Below are 17 films that contain tellurium with their surface energy, ionisation energy, mean nearest-neighbour distance and band gap, calculated with PBEsol using GPAW.

<table>
<tr><th>crystal</th><th>crystal structure</th><th>film</th><th>surface energy (J/m²)</th><th>ionisation energy (eV)</th><th>mean nearest-neighbour distance (Å)</th><th>band gap (eV)</th></tr>
<tr><td>Pb2TeS(110)</td><td>P4/mmm</td><td>6.3 Å</td><td>0.1</td><td>4.390</td><td>2.829</td><td>0.784</td></tr>
<tr><td>HgTe(11-20)</td><td>wurtzite</td><td>9.2 Å</td><td>0.1</td><td>5.059</td><td>2.764</td><td>0.892</td></tr>
<tr><td>HgCdTe2(11-20)</td><td>P3m1</td><td>4.6 Å</td><td>0.2</td><td>5.369</td><td>2.726</td><td>1.942</td></tr>
<tr><td>ZnHgTeSe(11-20)</td><td>R3m</td><td>6.4 Å</td><td>0.2</td><td>5.279</td><td>2.530</td><td>1.209</td></tr>
<tr><td>ZnCdHgTe3(11-20)</td><td>P3m1</td><td>9.0 Å</td><td>0.2</td><td>5.134</td><td>2.678</td><td>1.201</td></tr>
<tr><td>SnPbTeS(11-20)</td><td>R3m</td><td>4.3 Å</td><td>0.2</td><td>4.693</td><td>2.715</td><td>1.180</td></tr>
<tr><td>ZnInAgTe3(010)</td><td>Cm</td><td>4.5 Å</td><td>0.3</td><td>5.101</td><td>2.615</td><td>1.392</td></tr>
<tr><td>InCuTeS(11-20)</td><td>R3m</td><td>4.2 Å</td><td>0.3</td><td>5.117</td><td>2.379</td><td>1.126</td></tr>
<tr><td>VSbTe4(100)</td><td>Pmn2_1</td><td>3.6 Å</td><td>0.3</td><td>5.023</td><td>2.531</td><td>0.614</td></tr>
<tr><td>PbTe(001)</td><td>rock salt</td><td>9.6 Å</td><td>0.3</td><td>4.540</td><td>3.126</td><td>0.744</td></tr>
<tr><td>Cd3Te2Se(010)</td><td>Imm2</td><td>13.5 Å</td><td>0.3</td><td>5.331</td><td>2.674</td><td>1.097</td></tr>
<tr><td>Zn2TeSe(11-20)</td><td>P3m1</td><td>8.3 Å</td><td>0.3</td><td>5.529</td><td>2.443</td><td>1.960</td></tr>
<tr><td>Ge5Te4S(010)</td><td>Cm</td><td>4.1 Å</td><td>0.3</td><td>4.568</td><td>2.653</td><td>0.521</td></tr>
<tr><td>MgZnTe2(11-20)</td><td>R3m</td><td>4.4 Å</td><td>0.3</td><td>5.685</td><td>2.599</td><td>2.615</td></tr>
<tr><td>GeSnTeSe(11-20)</td><td>R3m</td><td>8.3 Å</td><td>0.3</td><td>4.666</td><td>2.679</td><td>0.558</td></tr>
<tr><td>BaTe3(100)</td><td>P-42_1m</td><td>4.0 Å</td><td>0.4</td><td>4.350</td><td>3.132</td><td>0.623</td></tr>
<tr><td>Bi2TeO2(101)</td><td>I4/mmm</td><td>7.6 Å</td><td>0.5</td><td>4.173</td><td>2.349</td><td>0.947</td></tr>
</table>

As a rule, a larger band gap comes with a higher ionisation energy here, with some exceptions. The tendency does not hold for Bi2TeO2(101) and VSbTe4(100). With 0.947 eV, Bi2TeO2(101) has a larger band gap than VSbTe4(100) (0.614 eV), while its ionisation energy, 4.173 eV, is lower than that of VSbTe4(100) (5.023 eV).

The largest band gap belongs to MgZnTe2(11-20) (2.615 eV), the smallest band gap to Ge5Te4S(010) (0.521 eV). Averaged over the 5 crystals that contain zinc, the band gap is 1.675 eV. For the others it is 0.919 eV.